### Gallium-doped crystals and their change in volume per atom, maximum gap near the Fermi level and distance to the site's neighbours

The table below lists the change in volume per atom, maximum gap near the Fermi level and distance to the site's neighbours of 13 gallium-doped crystals, all calculated at the PBE level with the unnamed plane-wave code.

| crystal | crystal structure | defect | change in volume (%) | max. gap near the Fermi level (eV) | mean distance to neighbours (Å) |
|---|---|---|---|---|---|
| BP | zinc blende | Ga-doped, cell of 54 atoms | 2.5 | 1.130 | 2.20 |
| Si3SnO8 | Immm | Ga-doped, cell of 48 atoms | 2.0 | 3.158 | 1.98 |
| SiGeO4 | Cmmm | Ga-doped, cell of 48 atoms | 1.8 | 2.608 | 1.96 |
| Si3GeO8 | P2/m | Ga-doped, cell of 48 atoms | 1.8 | 3.381 | 1.95 |
| MgGeO3 | R-3 | Ga-doped, cell of 40 atoms | 1.5 | 3.058 | 2.11 |
| Si4GeC5 | P3m1 | Ga-doped, cell of 40 atoms | 1.0 | 1.390 | 2.01 |
| In4SiGe3O14 | R-3m | Ga-doped, cell of 44 atoms | 0.8 | 1.117 | 2.00 |
| MgZnO2 | Cmmm | Ga-doped, +1.6% biaxial strain in the (001) plane, cell of 32 atoms | 0.5 | 1.809 | 1.91 |
| Al3In2As5 | C2 | Ga-doped, cell of 30 atoms | 0.1 | 0.695 | 2.50 |
| Si3Ge5 | P3m1 | Ga-doped, cell of 72 atoms | 0.0 | 0.273 | 2.43 |
| MgMnTe2 | P-4m2 | Ga-doped, cell of 32 atoms | -0.2 | 1.034 | 2.81 |
| Zn4Cd2Te3S3 | Cm | Ga-doped, cell of 36 atoms | -0.3 | 0.464 | 2.57 |
| SnO2 | Pbcn | Ga-doped, cell of 24 atoms | -1.5 | 1.025 | 2.03 |

There is a general tendency for the maximum gap near the Fermi level to be larger in those crystals whose change in volume per atom is larger. Compare Ga-doped BP with Ga-doped MgGeO3. With 2.5 % against 1.5 %, Ga-doped BP has a larger change in volume per atom, yet its maximum gap near the Fermi level of 1.130 eV is smaller than the 3.058 eV of Ga-doped MgGeO3. The change in volume per atom ranges from -1.5 % for Ga-doped SnO2 to 2.5 % for Ga-doped BP.